## Formation energies of crystals that contain platinum

For 15 crystals that contain platinum, the formation energies below were calculated with PBE in VASP 6.6.1. The column for mean atomic mass is derived from the formula alone.

| crystal | structure | formation energy (eV/atom) | mean atomic mass (u) |
|---|---|---|---|
| Ti2NiPtSi4 | Pm | −0.509 | 57.7 |
| Co4Ni2Cu5Pt | Pmm2 | 0.068 | 72.2 |
| Co2NiPtP2 | P-62m | −0.349 | 72.3 |
| Fe2Co2NiPt | P4mm | −0.059 | 80.6 |
| Ti2PdPtGe4 | Pm | −0.442 | 86.0 |
| Pd3PtSiGe3 | Imm2 | −0.419 | 95.0 |
| PdPtSiGe | Pm | −0.524 | 100.6 |
| AuPtSi2 | P2_1/m | −0.251 | 112.1 |
| CdPtAs2 | R3m | 0.040 | 114.3 |
| MnFe2Pt3 | P2/m | −0.261 | 125.3 |
| Hf2ZnPt | P4mm | −0.581 | 154.4 |
| LaNiPt4 | Cmmm | −0.710 | 163.0 |
| Zr4CoPt15 | P4/mmm | −0.817 | 167.5 |
| LaGdPt2Bi2 | P-4m2 | −1.024 | 184.0 |
| LaPt5 | P6/mmm | −0.762 | 185.7 |

Where the mean atomic mass is higher, the formation energy is mostly lower. CdPtAs2 runs against this: its mean atomic mass is higher than that of Ti2NiPtSi4 (114.3 u against 57.7 u), but its formation energy is higher (0.040 eV/atom against −0.509 eV/atom). The highest formation energy belongs to Co4Ni2Cu5Pt, the lowest to LaGdPt2Bi2. The formation energy averages −0.832 eV/atom over the 3 crystals that contain lanthanum and −0.342 eV/atom over all others.